# A table of crystals of space group I-4 that contain selenium and their volume per atom and band gap

We calculated the volume per atom and band gap for 12 crystals of space group I-4 that contain selenium with r2SCAN in the unnamed code, and the results are listed below.

| crystal | volume per atom (Å³) | band gap (eV) |
|---|---|---|
| AlCu2BSe4 | 19.205 | 1.83 |
| GaCu2BSe4 | 19.294 | 1.29 |
| InCu2BSe4 | 20.586 | 0.96 |
| TlCu2BSe4 | 21.084 | 0.22 |
| GaAg2BSe4 | 21.963 | 1.34 |
| GaCuSiSe4 | 23.266 | 1.88 |
| Li2HgSiSe4 | 24.416 | 2.37 |
| MgAg2GeSe4 | 25.836 | 1.00 |
| CdCuAgSnSe4 | 26.200 | 0.00 |
| GaInAg2Se4 | 26.453 | 0.62 |
| InAgGeSe4 | 26.701 | 1.36 |
| GeSnSe4 | 30.387 | 1.86 |

The largest volume per atom belongs to GeSnSe4 (30.387 Å³), and the smallest to AlCu2BSe4 (19.205 Å³). If you compare the volume per atom with the band gap, no clear pattern shows up in this table.